### Effective electron mass and density computed for a set of crystals of three elements

We calculated effective electron mass and density for 6 crystals of three elements. All values come from r2SCAN+SOC calculations carried out in VASP.

\begin{tabular}{lrr}
\hline
crystal & electron mass (mₑ) & density (g/cm³) \\
\hline
BaTiO3 (P4mm) & 0.7 & 5.99 \\
Sr2OsH6 (Fm-3m) & 0.8 & 5.57 \\
Ca2OsH6 (Fm-3m) & 0.7 & 4.87 \\
CaTiO3 (P4mm) & 0.7 & 3.87 \\
NaSbF6 (Fm-3m) & 0.9 & 3.04 \\
KSbF6 (Fm-3m) & 1.1 & 2.50 \\
\hline
\end{tabular}

The highest density in the table belongs to BaTiO3 (5.99 g/cm³), the lowest to KSbF6 (2.50 g/cm³). On the whole, effective electron mass and density move in opposite directions here: where the effective electron mass is larger, the density is mostly lower. The tendency does not hold for Sr2OsH6 and CaTiO3. Although the effective electron mass of Sr2OsH6 is larger (0.8 mₑ compared with 0.7 mₑ), its density of 5.57 g/cm³ is higher than the 3.87 g/cm³ of CaTiO3.